**Table of work function, density of states near the Fermi level and net spin moment per atom for films with (001) faces**

The table lists 7 films with (001) faces. For each, it gives the work function, density of states near the Fermi level and net spin moment per atom. The values were calculated with LDA in CP2K 2026.2. A prior relaxation with PBE supplied the crystal structures.

```
crystal,crystal structure,film,work function (eV),DOS within 0.2 eV of the Fermi level (states/eV per atom),net moment per atom (μB)
MnP(001),Pnma,11.7 Å,5.029,0.6,0.9
FeB(001),Pnma,4.0 Å,4.899,0.4,1.0
MnSi(001),P2_13,9.0 Å,4.260,0.6,0.8
VO2(001),rutile,4.3 Å,5.345,0.4,0.1
Fe2Ni(001),I4/mmm,5.6 Å,4.310,1.1,2.2
Ti3Se2O4(001),–,"9 Å, Se at the surface",5.548,0.5,0.1
MnO(001),rock salt,6.7 Å,2.833,0.3,2.5
```

The largest work function belonged to Ti3Se2O4(001). It came to 5.548 eV. The smallest belonged to MnO(001), at 2.833 eV. Work function and net spin moment per atom tended to move in opposite directions. A larger work function usually came with a smaller net spin moment per atom. Compare FeB(001) with MnSi(001). The work function of FeB(001) was 4.899 eV, that of MnSi(001) was 4.260 eV. The net spin moment per atom came to 1.0 μB and 0.8 μB. So the net spin moment per atom of FeB(001) was larger, against the tendency. The 3 crystals that contain manganese had a mean work function of 4.041 eV. The others averaged 5.026 eV.